### Crystals of space group P-6 and their calculated mean nearest-neighbour distance, bulk modulus and Young's modulus

For 19 crystals of space group P-6, the following table gives the mean nearest-neighbour distance, bulk modulus and Young's modulus as calculated with PET-OMat-S in UPET 0.3.1.

```
crystal,mean nearest-neighbour distance (Å),bulk modulus (GPa),Young's modulus (GPa)
TaV4WC6,2.14,314.2,425
TiTa2N3,2.08,261.3,401
TaNb2Cr3C6,1.98,260.1,273
Zr5HfO6,2.19,153.9,273
Ti3Co3Si2Ge,2.43,173.5,228
Pd3W3Si2Ge,2.47,206.1,220
Ru3Mo3SiGe2,2.48,225.5,211
Hf6SiSnB,2.67,127.1,175
Ni3Pd3Si2Ge,2.39,172.5,156
Zr6SiSnB,2.71,116.7,148
Al2Ru3W3Si,2.48,215.2,147
Fe6As2P,2.30,159.7,145
Pd3Pt3Si2Ge,2.49,181.9,142
Si3Pb3N8,1.87,98.4,131
Pd3Pt3SiGe2,2.50,173.4,125
Hf3Zn2Ga3Co,2.58,114.3,94
Ca3Ag3BiP2,2.85,54.9,77
La3Mg3GaTl2,3.08,45.9,71
Ca3Au3Sb2P,2.83,58.4,51
```

- The mean nearest-neighbour distance and the Young's modulus largely run against each other: a larger mean nearest-neighbour distance usually comes with a lower Young's modulus.
- An exception is Pd3W3Si2Ge: its mean nearest-neighbour distance of 2.47 Å is larger than that of Si3Pb3N8 (1.87 Å), while its Young's modulus of 220 GPa is higher than that of Si3Pb3N8 (131 GPa).
- Another exception appears with Ru3Mo3SiGe2 and Fe6As2P. The mean nearest-neighbour distance of Ru3Mo3SiGe2 is larger, 2.48 Å compared with 2.30 Å for Fe6As2P, but its Young's modulus (211 GPa) is higher than that of Fe6As2P (145 GPa).
- The mean nearest-neighbour distance is largest for La3Mg3GaTl2, at 3.08 Å, and smallest for Si3Pb3N8, at 1.87 Å.